# Ionisation energy, energy above the bulk, band gap and mean nearest-neighbour distance of sheets that contain hafnium: calculated values

The table lists the ionisation energy, energy above the bulk, band gap and mean nearest-neighbour distance of 13 sheets that contain hafnium, calculated with PBE+D3(BJ) in GPAW 26.7.0.

```
crystal             form  ionisation energy (eV)  energy above the bulk (J/m²)  band gap (eV)  mean nearest-neighbour distance (Å)
ZrHf2Se6        3 layers                    5.45                          0.46          0.305                                 2.67
ZrHfSe4         4 layers                    5.45                          0.46          0.240                                 2.67
ZrHf3Se7S   single layer                    5.57                          0.45          0.494                                 2.64
ZrHfSe3S    single layer                    5.64                          0.42          0.513                                 2.61
ZrHfTiSe6   single layer                    5.27                          0.48          0.000                                 2.60
Hf2TiSe6    single layer                    5.25                          0.47          0.000                                 2.60
ZrHf2Se3S3  single layer                    5.77                          0.41          0.664                                 2.59
ZrHf2Se2S4      2 layers                    5.92                          0.42          0.720                                 2.57
ZrHfSeS3    single layer                    6.00                          0.40          0.814                                 2.57
Hf2SeS3         2 layers                    5.96                          0.41          0.765                                 2.56
Zr2HfS6     single layer                    6.38                          0.40          1.113                                 2.55
ZrHf4S10    single layer                    6.35                          0.40          1.144                                 2.55
HfO2        single layer                    7.89                          0.33          4.899                                 2.11
```

The ionisation energy ranges from 5.25 eV for Hf2TiSe6 to 7.89 eV for HfO2. Most crystals with a larger band gap also show a higher ionisation energy. One exception is ZrHf4S10 against Zr2HfS6: ZrHf4S10 has the larger band gap (1.144 eV against 1.113 eV), yet its ionisation energy is lower (6.35 eV against 6.38 eV).